A table of crystals of space group Immm with their mean nearest-neighbour distance and Young's modulus

For 7 crystals of space group Immm, the table gives the mean nearest-neighbour distance and Young's modulus. These are calculated values, obtained with PBEsol in the unnamed plane-wave code.

```json
[
  {"crystal": "Si3SnO8", "mean nearest-neighbour distance (Å)": 1.802, "Young's modulus (GPa)": 373.8},
  {"crystal": "TaNbP2O8", "mean nearest-neighbour distance (Å)": 1.766, "Young's modulus (GPa)": 379.9},
  {"crystal": "W3SnO8", "mean nearest-neighbour distance (Å)": 1.994, "Young's modulus (GPa)": 245.4},
  {"crystal": "Li9BiSb2", "mean nearest-neighbour distance (Å)": 2.815, "Young's modulus (GPa)": 61.6},
  {"crystal": "Ba3LaAs2", "mean nearest-neighbour distance (Å)": 3.258, "Young's modulus (GPa)": 44.7},
  {"crystal": "NaLi5CdBr8", "mean nearest-neighbour distance (Å)": 2.731, "Young's modulus (GPa)": 35.4},
  {"crystal": "KNa2Cl3", "mean nearest-neighbour distance (Å)": 2.822, "Young's modulus (GPa)": 31.2}
]
```

On the whole, the Young's modulus is lower where the mean nearest-neighbour distance is larger, although this is a tendency and not a strict rule. Li9BiSb2 and NaLi5CdBr8 go against this. Although Li9BiSb2 has the larger mean nearest-neighbour distance of the two (2.815 Å and 2.731 Å), its Young's modulus of 61.6 GPa is higher than the 35.4 GPa of NaLi5CdBr8. Of all the crystals in the table, Ba3LaAs2 has the largest mean nearest-neighbour distance, 3.258 Å, and TaNbP2O8 the smallest, 1.766 Å.